## Calculated mean nearest-neighbour distance and surface energy of films with (111) faces

The table lists the mean nearest-neighbour distance and surface energy of 8 films with (111) faces, which we calculate with EAM in LAMMPS 22 Jul 2025.

```json
[
  {"crystal": "TaCo3(111)", "crystal structure": "Cu3Au type", "film": "4.2 Å", "mean nearest-neighbour distance (Å)": 2.5097, "surface energy (J/m²)": 2.023},
  {"crystal": "Co3Cu(111)", "crystal structure": "Cu3Au type", "film": "8.2 Å", "mean nearest-neighbour distance (Å)": 2.4927, "surface energy (J/m²)": 1.835},
  {"crystal": "Ni(111)", "crystal structure": "fcc", "film": "14.0 Å", "mean nearest-neighbour distance (Å)": 2.4763, "surface energy (J/m²)": 1.630},
  {"crystal": "Cu3Au(111)", "crystal structure": "Cu3Au type", "film": "12.9 Å", "mean nearest-neighbour distance (Å)": 2.5921, "surface energy (J/m²)": 1.315},
  {"crystal": "CuAu3(111)", "crystal structure": "Cu3Au type", "film": "4.6 Å", "mean nearest-neighbour distance (Å)": 2.6189, "surface energy (J/m²)": 1.283},
  {"crystal": "Al3Ag(111)", "crystal structure": "Cu3Au type", "film": "9.3 Å", "mean nearest-neighbour distance (Å)": 2.8194, "surface energy (J/m²)": 0.953},
  {"crystal": "Al2Pd(111)", "crystal structure": "antifluorite", "film": "13.7 Å", "mean nearest-neighbour distance (Å)": 2.5745, "surface energy (J/m²)": 0.901},
  {"crystal": "TaAg3(111)", "crystal structure": "Cu3Au type", "film": "4.8 Å", "mean nearest-neighbour distance (Å)": 2.7038, "surface energy (J/m²)": 0.849}
]
```

The surface energy is highest for TaCo3(111), at 2.023 J/m², and lowest for TaAg3(111), at 0.849 J/m². Sorting by mean nearest-neighbour distance, we find that the surface energy mostly falls as the mean nearest-neighbour distance rises.

A case that does not fit is the comparison of TaCo3(111) (mean nearest-neighbour distance 2.5097 Å, surface energy 2.023 J/m²) with Ni(111) (mean nearest-neighbour distance 2.4763 Å, surface energy 1.630 J/m²), where the larger mean nearest-neighbour distance is accompanied by a higher surface energy. CuAu3(111) and Al2Pd(111) contradict the tendency too. The mean nearest-neighbour distance is 2.6189 Å for CuAu3(111) and 2.5745 Å for Al2Pd(111), so CuAu3(111) has the larger mean nearest-neighbour distance, yet the surface energy of CuAu3(111), at 1.283 J/m², is higher than the value of 0.901 J/m² for Al2Pd(111).